Here we look at 6 crystals that contain sulfur. Their band gap and effective electron mass were calculated with revTPSS in VASP and are given in the table. The crystal structures had been relaxed with PBEsol before these calculations.

```json
[
  {"crystal": "ZnBeS2", "structure": "P6_3mc", "band gap (eV)": 2.9, "electron mass (mₑ)": 0.4},
  {"crystal": "MgZn2SeS2", "structure": "P3m1", "band gap (eV)": 2.0, "electron mass (mₑ)": 0.2},
  {"crystal": "HfZnCu2S4", "structure": "I-4", "band gap (eV)": 1.4, "electron mass (mₑ)": 0.6},
  {"crystal": "MgPb2SeS2", "structure": "P3m1", "band gap (eV)": 1.0, "electron mass (mₑ)": 0.5},
  {"crystal": "Cd5Se2S3", "structure": "R3m", "band gap (eV)": 0.9, "electron mass (mₑ)": 0.1},
  {"crystal": "FeTeS", "structure": "Pmn2_1", "band gap (eV)": 0.4, "electron mass (mₑ)": 0.4}
]
```

Of the crystals in the table, ZnBeS2 has the largest band gap, at 2.9 eV, and FeTeS has the smallest band gap, at 0.4 eV. Knowing the band gap of a crystal here tells us little about its effective electron mass.